Here are 12 crystals of space group P4/mmm that contain platinum together with their bulk modulus and lattice parameter a. These values are calculated, not measured: the method is SevenNet-0, and the program is SevenNet.

```json
[
  {"crystal": "MnFe2NiPt2", "bulk modulus (GPa)": 298.91, "a (Å)": 2.597},
  {"crystal": "Fe5Ni2Pt3", "bulk modulus (GPa)": 193.36, "a (Å)": 2.685},
  {"crystal": "Fe3Co2Pt", "bulk modulus (GPa)": 136.61, "a (Å)": 2.693},
  {"crystal": "CoPt", "bulk modulus (GPa)": 212.62, "a (Å)": 2.702},
  {"crystal": "NiPt", "bulk modulus (GPa)": 237.72, "a (Å)": 2.719},
  {"crystal": "FeHgPt2", "bulk modulus (GPa)": 131.41, "a (Å)": 2.874},
  {"crystal": "Al2CuPtRu2", "bulk modulus (GPa)": 172.17, "a (Å)": 3.008},
  {"crystal": "Co6NiPt", "bulk modulus (GPa)": 201.42, "a (Å)": 3.598},
  {"crystal": "MnCo6Pt", "bulk modulus (GPa)": 166.02, "a (Å)": 3.628},
  {"crystal": "Co6PdPt", "bulk modulus (GPa)": 156.68, "a (Å)": 3.647},
  {"crystal": "FeNiPt2", "bulk modulus (GPa)": 183.59, "a (Å)": 3.838},
  {"crystal": "NiPt2W", "bulk modulus (GPa)": 257.34, "a (Å)": 3.892}
]
```

The highest bulk modulus in the table belongs to MnFe2NiPt2 (298.91 GPa). The lowest belongs to FeHgPt2 (131.41 GPa). Plotting bulk modulus against lattice parameter a for this table would show a scatter without a clear trend.

A useful pair to look at is Fe3Co2Pt and NiPt. With a lattice parameter a of 2.693 Å and 2.719 Å they are close, yet the bulk modulus is 136.61 GPa for Fe3Co2Pt and 237.72 GPa for NiPt. Splitting the table helps here. The 6 crystals that contain nickel average 228.72 GPa in bulk modulus, while the rest average 162.59 GPa.